Work function and density of states near the Fermi level of films with (0001) faces

Here you will find 10 films with (0001) faces, each with its work function and density of states near the Fermi level as calculated in Quantum ESPRESSO at the LDA level. The crystal structures were relaxed with PBE before these calculations.

| crystal | crystal structure | film | work function (eV) | DOS within 0.2 eV of the Fermi level (states/eV per atom) |
|---|---|---|---|---|
| PtRu(0001) | – | 9 Å, Pt at the surface | 5.792 | 1.0 |
| Rh(0001) | hcp | 11.0 Å | 5.609 | 1.8 |
| TcW(0001) | – | 9 Å, W at the surface | 5.478 | 1.2 |
| Ru(0001) | – | 9 Å, Ru at the surface | 5.387 | 1.3 |
| ReTc(0001) | – | 9 Å, Re at the surface | 5.349 | 0.8 |
| FeCo2(0001) | CdI2 type | 18.5 Å | 5.310 | 1.2 |
| Tc(0001) | – | 9 Å, Tc at the surface | 4.993 | 0.7 |
| Nb2MoSi6(0001) | – | 13 Å, Mo at the surface | 4.685 | 0.5 |
| In(0001) | – | 14 Å, In at the surface | 4.152 | 0.6 |
| Ti2O3(0001) | R-3c | 4.7 Å | 3.756 | 0.7 |

Looking at the density of states near the Fermi level, Nb2MoSi6(0001) is at the low end of the table with 0.5 states/eV per atom and Rh(0001) at the high end with 1.8 states/eV per atom. In general, where the density of states near the Fermi level is higher, the work function is larger too, with some exceptions. Ru(0001) and PtRu(0001) go against this: Ru(0001) has a density of states near the Fermi level of 1.3 states/eV per atom and PtRu(0001) one of 1.0 states/eV per atom, but the work function is 5.387 eV for Ru(0001) and 5.792 eV for PtRu(0001), so that of Ru(0001) is smaller.